Numerical experiment: density, volume per atom and effective electron mass of crystals that contain strontium

r2SCAN+rVV10 calculations in the unnamed plane-wave code supplied the density, volume per atom and effective electron mass of the 16 crystals that contain strontium in the following table.

| crystal | density (g/cm³) | volume per atom (Å³) | electron mass (mₑ) |
|---|---|---|---|
| SrNiO3 (P6_3mc) | 5.495 | 11.743 | 1.42 |
| SrSc2HfO6 (Imm2) | 5.975 | 12.563 | 1.39 |
| SrMgNb2Pb2O9 (P-3m1) | 7.356 | 12.883 | 0.72 |
| SrSn2PbO6 (I-42m) | 7.879 | 13.241 | 0.39 |
| SrMnTeO6 (P312) | 5.083 | 13.290 | 1.03 |
| SrCaHfSnO6 (Pmmm) | 6.468 | 13.372 | 0.35 |
| SrZnF4 (Cmc2_1) | 4.721 | 13.425 | 0.54 |
| SrHfSnPbO6 (Pmmm) | 8.381 | 13.631 | 0.52 |
| SrHf2PbO6 (Imm2) | 9.076 | 13.682 | 0.48 |
| Sr3Nb2CdO9 (P-3m1) | 5.666 | 13.777 | 0.94 |
| BaSrHfSnO6 (Pmmm) | 7.396 | 13.878 | 0.36 |
| Sr2ZrHfO6 (P4mm) | 6.403 | 14.029 | 0.58 |
| Sr3PbO4 (I4mm) | 6.562 | 16.894 | 0.71 |
| SrPb3O4 (I4mm) | 8.377 | 19.158 | 0.43 |
| SrPtS2O (Cmcm) | 6.220 | 19.373 | 0.59 |
| BaSrCa2N2Cl2 (R3m) | 3.891 | 21.555 | 0.76 |

SrNiO3 shows the largest effective electron mass in the table (1.42 mₑ), SrCaHfSnO6 the smallest (0.35 mₑ). On the whole, the density is lower where the effective electron mass is larger. The tendency fails for SrHfSnPbO6 relative to SrCaHfSnO6: the effective electron mass is larger for SrHfSnPbO6 (0.52 mₑ, as against 0.35 mₑ), whereas the density is higher (8.381 g/cm³, as against 6.468 g/cm³). Dividing the table by whether the crystals contain tin gives a mean effective electron mass of 0.41 mₑ for the 4 that do and 0.80 mₑ for those that do not.